The shear modulus and refractive index of crystals that contain indium compared

The shear modulus and refractive index of 8 crystals that contain indium were calculated with PBEsol in VASP 6.6.1, and the results are collected in the following table.

| crystal | structure | shear modulus (GPa) | long-wavelength refractive index |
|---|---|---|---|
| YScInN3 | C2/m | 109 | 3.08 |
| YScIn2N4 | Pmm2 | 100 | 3.05 |
| Al2InP3 | Imm2 | 41 | 3.02 |
| YScIn2N4 | P2/m | 98 | 3.01 |
| InAlN2 | I-42d | 83 | 2.49 |
| ScAlGaInO6 | Cm | 64 | 1.99 |
| LiInO2 | P4_12_12 | 22 | 1.98 |
| ScInSi2O7 | C2 | 67 | 1.88 |

Broadly speaking, the crystals with a higher shear modulus are also those with a higher refractive index, though the link is a tendency rather than a rule. InAlN2 and Al2InP3 go against this tendency. InAlN2 has the higher shear modulus (83 GPa against 41 GPa), yet its refractive index is lower: 2.49 against 3.02. The shear modulus is highest for YScInN3, at 109 GPa, and lowest for LiInO2, at 22 GPa. Calculations of this kind do not show whether all of these crystals can actually be made, and some of them exist only on paper.